**Comparing density, mean nearest-neighbour distance and formation energy across crystals of three elements**

Below are 11 crystals of three elements. Their density, mean nearest-neighbour distance and formation energy come from calculations with PBEsol+D3(BJ), run in SIESTA. The mean atomic mass follows from the formula alone. No calculation of the crystal is needed for it.

| crystal | structure | density (g/cm³) | mean nearest-neighbour distance (Å) | formation energy (eV/atom) | mean atomic mass (u) |
|---|---|---|---|---|---|
| MgSiN2 | P3m1 | 3.10 | 1.7835 | -1.16 | 20.1 |
| MgGeN2 | P3m1 | 4.33 | 1.8815 | -0.66 | 31.2 |
| Zn3SeS2 | Imm2 | 4.66 | 2.3346 | -0.68 | 56.5 |
| Cd2BrCl3 | P-6m2 | 3.82 | 2.5481 | -0.93 | 68.5 |
| Mg2BrCl3 | P-6m2 | 2.46 | 2.4461 | -1.73 | 39.1 |
| GaInAs2 | P3m1 | 5.51 | 2.4964 | -0.19 | 83.6 |
| Al3P2N | P3m1 | 2.61 | 2.1270 | -0.60 | 26.2 |
| Al2PN | P3m1 | 2.78 | 2.0215 | -0.77 | 24.7 |
| MgSnN2 | P3m1 | 5.04 | 2.0503 | -0.54 | 42.8 |
| GaCuS2 | I-42d | 4.55 | 2.2614 | -0.72 | 49.3 |
| AlIn5As6 | P3m1 | 5.40 | 2.5773 | -0.17 | 87.6 |

Sorting the rows by density reveals a pattern. Crystals whose density is higher tend to have a formation energy that is higher, though not in every case. The tendency does not hold everywhere. Take Cd2BrCl3 and Al3P2N. The density of Cd2BrCl3 is 3.82 g/cm³ and that of Al3P2N is 2.61 g/cm³, so Cd2BrCl3 has the higher density. Even so, the formation energy of Cd2BrCl3 is lower than that of Al3P2N, -0.93 eV/atom compared with -0.60 eV/atom.